The table covers 8 crystals of space group R-3m. Their maximum atomic spin moment, density and volume per atom were obtained from calculations with PBEsol in VASP 6.6.1. Mean atomic masses are taken from the chemical formula, not calculated.

| crystal | max. spin moment of an atom (μB) | density (g/cm³) | mean atomic mass (u) | volume per atom (Å³) |
|---|---|---|---|---|
| FeO | 3.33 | 6.46 | 36 | 9.2 |
| CeMg4Ag2Pt | 0.86 | 6.57 | 81 | 20.5 |
| HfVO4 | 1.08 | 8.45 | 49 | 9.6 |
| CaV4O8 | 0.96 | 3.97 | 29 | 12.0 |
| Li2MgMn3O8 | 2.77 | 4.03 | 24 | 9.7 |
| TiCo4W | 0.39 | 11.07 | 78 | 11.7 |
| Fe3Ni2 | 2.63 | 8.61 | 57 | 11.0 |
| AlCo4Ni2Pt | 1.41 | 10.50 | 72 | 11.4 |

Maximum atomic spin moment and volume per atom mostly move in opposite directions in this set. Fe3Ni2 and HfVO4 do not follow this: Fe3Ni2 has the larger maximum atomic spin moment (2.63 μB against 1.08 μB), but its volume per atom is larger (11.0 Å³ against 9.6 Å³). FeO marks the upper end of the maximum atomic spin moment range with 3.33 μB, and TiCo4W the lower end with 0.39 μB.